## The formation energy, Fermi velocity and maximum atomic spin moment of crystals of three elements from calculation

Table 1 lists the formation energy, Fermi velocity and maximum atomic spin moment of 11 crystals of three elements. I calculated all values with PBE in GPAW 26.7.0.

| crystal | formation energy (eV/atom) | mean Fermi velocity (×10⁵ m/s) | max. spin moment of an atom (μB) |
|---|---|---|---|
| Mn2NiAg (P4/mmm) | 0.155 | 3.5 | 3.59 |
| Fe2CoPd (P2/m) | 0.067 | 2.8 | 2.72 |
| AlFeCo2 (Heusler) | -0.356 | 6.4 | 2.74 |
| Mn2TeSe (P4/mmm) | -0.155 | 4.6 | 4.12 |
| Fe2TeS (P-6m2) | 0.024 | 2.5 | 2.19 |
| VMoN2 (P4/mmm) | -0.471 | 3.6 | 0.79 |
| Ni2PBr (R3m) | -0.042 | 2.8 | 0.42 |
| VMoN2 (P3m1) | -0.738 | 2.4 | 0.33 |
| TaCrC2 (P4/mmm) | -0.218 | 3.4 | 2.13 |
| MnHgSi (half-Heusler) | 0.599 | 5.2 | 3.96 |
| CrGeTe2 (P-3m1) | -0.012 | 4.9 | 3.36 |

On the whole, the Fermi velocity rises with the maximum atomic spin moment: where the maximum atomic spin moment is larger, the Fermi velocity is mostly higher too. The trend breaks down for Fe2CoPd relative to VMoN2 (P4/mmm). Its maximum atomic spin moment is larger, at 2.72 μB against 0.79 μB, but its Fermi velocity is lower, at 2.8 ×10⁵ m/s against 3.6 ×10⁵ m/s. A similar maximum atomic spin moment does not imply a similar Fermi velocity here. The maximum atomic spin moment of Fe2CoPd is 2.72 μB and that of AlFeCo2 is 2.74 μB, but their Fermi velocities are 2.8 ×10⁵ m/s and 6.4 ×10⁵ m/s. Of the crystals in the table, Mn2TeSe has the largest maximum atomic spin moment, 4.12 μB, and VMoN2 (P3m1) has the smallest, 0.33 μB. Of the crystals in the table, 3 contain manganese. Their maximum atomic spin moment averages 3.89 μB, against 1.83 μB for all others.